**Table of change in volume per atom and distance to the site's neighbours for point defects in crystals that contain selenium**

The following table contains calculated values: the change in volume per atom and distance to the site's neighbours of 15 point defects in crystals that contain selenium, obtained with PET-OMat-S in UPET.

| crystal | crystal structure | defect | change in volume (%) | mean distance to neighbours (Å) |
|---|---|---|---|---|
| Ga2Se3 | Cc | 25% Ge | 4.58 | 2.5781 |
| Cu2HgSnSe4 | I-42m | 12.5% Mn | 1.54 | 2.5323 |
| Cu2ZnSnSe4 | I-4 | Cr-doped, cell of 32 atoms | 1.43 | 2.5154 |
| HgCdSe2 | P-4m2 | Sb-doped, +0.5% biaxial strain in the (001) plane, cell of 32 atoms | 1.23 | 2.8093 |
| FeTeSe | Pmn2_1 | 25% Mn | 0.76 | 2.4807 |
| Pb8SeS7 | P2/m | 6.25% Sb | 0.57 | 2.9156 |
| CdPd5Se | P4/mmm | 5% Pt | 0.07 | 2.8302 |
| Cd2SeS | P3m1 | 11.1% As, −2.4% biaxial strain in the (0001) plane | 0.00 | 2.5621 |
| MnSe2O6 | P2_1/c | 12.5% Sb | -0.02 | 1.9608 |
| GeSeS | Cc | 8.33% Ga | -0.06 | 2.3689 |
| Y2Se2S | P-6m2 | Bi-doped, −1% biaxial strain in the (0001) plane, cell of 35 atoms | -0.26 | 2.8360 |
| PbSe | rock salt | S-doped, cell of 32 atoms | -0.61 | 3.0521 |
| Pb4Te3Se | P4/mmm | 16.7% Sb | -0.96 | 3.2278 |
| Cd2HgSeS2 | P3m1 | Cu-doped, cell of 24 atoms | -3.11 | 2.3605 |
| Cu3Se2 | P-42_1m | 25% P | -3.27 | 2.3431 |

The distance to the site's neighbours is largest for Pb4Te3Se with 16.7% Sb, at 3.2278 Å, and smallest for MnSe2O6 with 12.5% Sb, at 1.9608 Å. Knowing the change in volume per atom of a crystal in this table does not allow a reliable estimate of its distance to the site's neighbours. The 3 crystals that contain lead have a mean distance to the site's neighbours of 3.0652 Å, while the others have one of 2.5148 Å.